Mean nearest-neighbour distance, formation energy and net spin moment per atom for a set of crystals that contain sulfur

In the following table, 7 crystals that contain sulfur are compared by their mean nearest-neighbour distance, formation energy and net spin moment per atom, each value calculated with rVV10 in the unnamed code.

```
crystal           mean nearest-neighbour distance (Å)  formation energy (eV/atom)  net moment per atom (μB)
VWTe3S (P3m1)                                  2.6460                     −0.2720                       0.2
CrCoS2Br2 (Pmm2)                               2.3806                     −0.7319                       0.5
CrPtS4 (P2/m)                                  2.4000                     −0.5452                       0.4
VTeS (P3m1)                                    2.5330                     −0.5970                       0.3
VFeSe2S2 (P-6m2)                               2.4100                     −0.5783                       0.4
MnSbS3 (R-3)                                   2.4255                     −0.4650                       0.0
ReMoSe3S (P3m1)                                2.5240                     −0.3914                       0.0
```

On the whole, a larger net spin moment per atom goes with a smaller mean nearest-neighbour distance in this table. An exception to the tendency is found in VTeS and MnSbS3, where the net spin moment per atom is larger for VTeS (0.3 μB versus 0.0 μB) while the mean nearest-neighbour distance of VTeS is larger (2.5330 Å versus 2.4255 Å). Among these crystals, the largest mean nearest-neighbour distance belongs to VWTe3S (2.6460 Å) and the smallest mean nearest-neighbour distance to CrCoS2Br2 (2.3806 Å).